For 14 crystals of three elements, the table gives the formation energy, density of states near the Fermi level and volume per atom as calculated with r2SCAN in the unnamed plane-wave code.

```
crystal,formation energy (eV/atom),DOS within 0.2 eV of the Fermi level (states/eV per atom),volume per atom (Å³)
Ta3AlC (Pm-3m),-0.16,1.270,15.558
LiTaF3 (P6_3/mmc),-2.05,0.968,17.189
CoPdSi (P-62m),-0.38,0.875,12.347
NiCuO2 (I4_122),-0.88,0.642,10.179
La2BiTe (I4_1/amd),-1.60,0.495,35.610
TaMo3N4 (C2/m),-0.65,0.407,10.198
MnNi4Ge3 (Im-3m),-0.13,0.394,12.220
Mg3Sn2S2 (R-3m),-0.41,0.345,22.824
TiAl6Ru3 (Amm2),-0.61,0.343,14.083
Hf3CuN4 (Pm-3m),-1.42,0.286,11.205
Zn2CdCu (P4/mmm),0.01,0.183,14.937
TaNbN2 (Pmma),-1.28,0.168,10.622
ZnGeO2 (P4/nmm),-1.10,0.132,14.668
Cu2GeS3 (Imm2),-0.43,0.063,18.303
```

With 0.01 eV/atom, Zn2CdCu tops the table in formation energy, and LiTaF3 comes last with -2.05 eV/atom. No consistent trend links the volume per atom to the formation energy among the crystals listed. The formation energy separates Zn2CdCu (0.01 eV/atom) clearly from ZnGeO2 (-1.10 eV/atom), even though their values of volume per atom are nearly equal at 14.937 Å³ and 14.668 Å³.